Below, 8 crystals that contain indium are compared by their Fermi velocity, formation energy, volume per atom and density of states near the Fermi level, each calculated with optB88-vdW as implemented in VASP.

| crystal | mean Fermi velocity (×10⁵ m/s) | formation energy (eV/atom) | volume per atom (Å³) | DOS within 0.2 eV of the Fermi level (states/eV per atom) |
|---|---|---|---|---|
| LiInAg2 (Heusler) | 12.18 | -0.2158 | 18.16 | 0.3 |
| In2Pt (antifluorite) | 10.70 | -0.4578 | 22.60 | 0.4 |
| InC (rock salt) | 7.44 | 1.3951 | 14.13 | 0.6 |
| InCuPd2 (P3m1) | 5.63 | -0.0057 | 16.37 | 0.5 |
| In2CuIr (P4/mmm) | 4.43 | 0.0592 | 17.39 | 0.5 |
| InMo3 (P4/mmm) | 3.22 | 0.2773 | 17.24 | 0.7 |
| Ti3In (P4/mmm) | 1.87 | -0.0774 | 18.05 | 1.8 |
| MnInFeCo (F-43m) | 1.67 | 0.2122 | 13.47 | 1.4 |

The highest density of states near the Fermi level in the table belongs to Ti3In (1.8 states/eV per atom), and the lowest to LiInAg2 (0.3 states/eV per atom). There is a general trend for the Fermi velocity to be lower where the density of states near the Fermi level is higher. Not every crystal follows this pattern. Compare InC and In2CuIr, whose density of states near the Fermi level values are 0.6 states/eV per atom and 0.5 states/eV per atom, respectively. Although the density of states near the Fermi level of InC is higher, its Fermi velocity (7.44 ×10⁵ m/s) is higher than that of In2CuIr (4.43 ×10⁵ m/s).